**Films that contain gallium compared by band gap, ionisation energy, electron affinity and surface energy**

Using VASP 6.6.1 and r2SCAN, I worked out the band gap, ionisation energy, electron affinity and surface energy of 10 films that contain gallium. The results are gathered in the table.

| crystal | crystal structure | film | band gap (eV) | ionisation energy (eV) | electron affinity (eV) | surface energy (J/m²) |
|---|---|---|---|---|---|---|
| ScGaCu2O4(11-20) | P-3m1 | 6.2 Å | 1.350 | 4.530 | 3.18 | 1.045 |
| Ga2In2AsN3(11-20) | R3m | 5.3 Å | 0.539 | 5.145 | 4.61 | 1.004 |
| GaP(110) | zinc blende | 17.5 Å | 1.347 | 5.538 | 4.19 | 0.924 |
| Al3GaInP5(11-20) | R3m | 7.8 Å | 1.690 | 5.814 | 4.12 | 0.889 |
| Ga2In3P5(100) | I-4m2 | 6.0 Å | 0.667 | 5.361 | 4.69 | 0.821 |
| AlGa3As3P(010) | Cm | 9.9 Å | 1.131 | 5.374 | 4.24 | 0.793 |
| GaAlAs2(11-20) | R3m | 8.1 Å | 1.407 | 5.444 | 4.04 | 0.783 |
| GaSb(10-10) | wurtzite | 15.2 Å | 0.633 | 4.622 | 3.99 | 0.482 |
| LiGaSe2(110) | I-42d | 6.2 Å | 2.806 | 6.138 | 3.33 | 0.472 |
| Ga2BAs3(11-20) | P3m1 | 3.9 Å | 1.940 | 5.676 | 3.74 | 0.440 |

Crystals with a larger band gap mostly turn out to have a higher ionisation energy as well. The rule does not hold for ScGaCu2O4(11-20) compared with Ga2In3P5(100). Its band gap is larger (1.350 eV versus 0.667 eV), but its ionisation energy is lower (4.530 eV versus 5.361 eV). ScGaCu2O4(11-20) and GaP(110) have almost the same band gap, 1.350 eV and 1.347 eV, but clearly different ionisation energies: 4.530 eV and 5.538 eV. LiGaSe2(110) has the highest ionisation energy here (6.138 eV), while ScGaCu2O4(11-20) sits at the other end with 4.530 eV.